For 7 crystals that contain copper, the band gaps were calculated with LMBJ in VASP. The values are collected in the following table. The structures were taken from an earlier relaxation with HSE06. The column with the mean atomic mass is derived from the formula and not from any calculation.

| crystal | structure | band gap (eV) | mean atomic mass (u) |
|---|---|---|---|
| CuCSN | R3m | 2.9 | 30.4 |
| AlCuS2 | I-42d | 2.5 | 38.7 |
| AlCuO2 | R-3m | 2.2 | 30.6 |
| AlGaCu2O4 | P2/m | 1.8 | 36.0 |
| AlGaCu2O4 | P2/c | 1.8 | 36.0 |
| Al2CuAuSe4 | I-4 | 1.4 | 78.8 |
| GaCuO2 | R-3m | 1.4 | 41.3 |

For most pairs of crystals, the one with the higher mean atomic mass has the smaller band gap. One counterexample is AlCuS2, whose mean atomic mass of 38.7 u is higher than that of AlGaCu2O4 (P2/m) (36.0 u). Its band gap of 2.5 eV is nevertheless larger than the 1.8 eV found for AlGaCu2O4 (P2/m).